# Mean nearest-neighbour distance, density and maximum atomic spin moment of crystals of four elements

Using PBEsol in VASP, we computed the mean nearest-neighbour distance, density and maximum atomic spin moment of 10 crystals of four elements. The table summarizes what came out. Unlike the other columns, the mean atomic mass needs no calculation, since the formula alone determines it.

<table>
<tr><th>crystal</th><th>mean nearest-neighbour distance (Å)</th><th>mean atomic mass (u)</th><th>density (g/cm³)</th><th>max. spin moment of an atom (μB)</th></tr>
<tr><td>CeMg4Ag2Pt (R-3m)</td><td>2.73</td><td>81</td><td>6.573</td><td>0.864</td></tr>
<tr><td>MnFeCoPt (Pmm2)</td><td>2.45</td><td>91</td><td>12.639</td><td>2.692</td></tr>
<tr><td>KLaRu2O6 (P4/mmm)</td><td>2.09</td><td>48</td><td>6.635</td><td>0.188</td></tr>
<tr><td>Co2Ni2PdPt3 (P4mm)</td><td>2.60</td><td>116</td><td>15.003</td><td>1.890</td></tr>
<tr><td>HfTi2WO8 (C222)</td><td>1.96</td><td>49</td><td>6.564</td><td>0.526</td></tr>
<tr><td>Sr2FeSnO6 (Fm-3m)</td><td>2.09</td><td>45</td><td>6.064</td><td>2.805</td></tr>
<tr><td>TlFeNiTe2 (I-4m2)</td><td>2.72</td><td>115</td><td>8.545</td><td>2.197</td></tr>
<tr><td>Sr2CaOsO6 (Fm-3m)</td><td>2.14</td><td>50</td><td>6.035</td><td>1.033</td></tr>
<tr><td>Sr2RuSnO6 (P4/mcc)</td><td>2.11</td><td>49</td><td>6.446</td><td>1.357</td></tr>
<tr><td>La2ScFeO6 (P4/mmm)</td><td>2.08</td><td>47</td><td>6.568</td><td>2.109</td></tr>
</table>

No clear trend links mean nearest-neighbour distance to maximum atomic spin moment in this set of crystals. The 4 crystals that contain iron have a mean maximum atomic spin moment of 2.451 μB. The others average 0.976 μB.